The data set covers 16 crystals that contain iron. Their volume per atom and density are computed values, from MEAM calculations run in LAMMPS 22 Jul 2025. Unlike the other columns, the mean atomic mass comes straight from the composition and involves no calculation of the crystal.

| crystal | volume per atom (Å³) | mean atomic mass (u) | density (g/cm³) |
|---|---|---|---|
| NbFe3 (Fm-3m) | 13.09 | 65 | 8.260 |
| MnFe2 (Cmmm) | 11.91 | 56 | 7.744 |
| Mn2Fe2Ni (Fmm2) | 11.87 | 56 | 7.843 |
| MnFe2Co (P2/m) | 11.63 | 56 | 8.052 |
| Fe4Co3Ni (Im-3m) | 11.60 | 57 | 8.210 |
| MnFeNi2 (Pmmm) | 11.60 | 57 | 8.165 |
| FeCo (R-3m) | 11.57 | 57 | 8.238 |
| MnFe3CoNi3 (P-4m2) | 11.56 | 57 | 8.215 |
| Fe2Co3 (I4/mmm) | 11.53 | 58 | 8.311 |
| FeCo (C2/m) | 11.40 | 57 | 8.358 |
| FeCo2 (P-3m1) | 11.37 | 58 | 8.459 |
| Fe2CoNi3 (C2) | 11.36 | 58 | 8.446 |
| FeCo4 (Immm) | 11.25 | 58 | 8.610 |
| MnFe2Co4Ni5 (Pmm2) | 11.23 | 58 | 8.571 |
| FeNi3 (R-3m) | 11.20 | 58 | 8.595 |
| CrFe2CoNi8 (P4/mmm) | 11.20 | 58 | 8.555 |

In most cases, the entries with a larger volume per atom are those with a lower density. One counter-example is NbFe3, whose volume per atom of 13.09 Å³ is larger than the 11.60 Å³ of MnFeNi2. Even so, its density is higher, at 8.260 g/cm³ compared with 8.165 g/cm³. Splitting the table, the 11 crystals that contain cobalt average 11.43 Å³ in volume per atom, and the remainder 11.93 Å³.